This table collects calculated formation energy, density and volume per atom for 14 crystals that contain hafnium. The method throughout is LDA, and the program is VASP. The mean atomic mass needs no calculation of this kind, since it is fixed by the formula of each crystal.

```
crystal	formation energy (eV/atom)	density (g/cm³)	mean atomic mass (u)	volume per atom (Å³)
HfTiNi2O6 (R3)	-2.50	7.3	43.97	9.94
HfWCN (P3m1)	-0.85	14.9	97.09	10.82
HfTiO4 (I4_1md)	-3.68	7.2	48.39	11.10
Hf4CN3 (Pm-3m)	-1.96	14.1	96.00	11.33
Hf2CN (C2/m)	-1.51	13.7	95.75	11.57
LiHfTiBiO6 (R3)	-2.93	7.6	53.83	11.76
Sr2HfTiO6 (P4/m)	-3.68	6.7	49.76	12.35
Sr2HfNbO6 (I4/m)	-3.52	7.0	54.26	12.86
Hf3N2 (R-3m)	-1.82	14.1	112.70	13.28
HfTa3Si4 (Pm)	-0.56	11.4	104.21	15.18
Hf3Ru3BiP2 (P-6)	-0.77	12.8	123.29	15.98
SrHfGa10Co2 (Pmmm)	-0.38	8.0	77.23	16.04
Hf2Ta3 (C2/m)	0.09	16.1	179.97	18.55
HfNbV2Se8 (P2/m)	-0.76	7.0	83.75	19.97
```

For the 5 crystals that contain oxygen, the mean formation energy comes to -3.26 eV/atom. The remaining crystals give a mean of -0.95 eV/atom. As a rule, crystals with a higher formation energy also have a higher mean atomic mass, though the tendency is not strict. SrHfGa10Co2 and Hf3N2 show an exception. The formation energy is higher for SrHfGa10Co2 (-0.38 eV/atom, against -1.82 eV/atom for Hf3N2), yet the mean atomic mass of SrHfGa10Co2 is lower: 77.23 u against 112.70 u.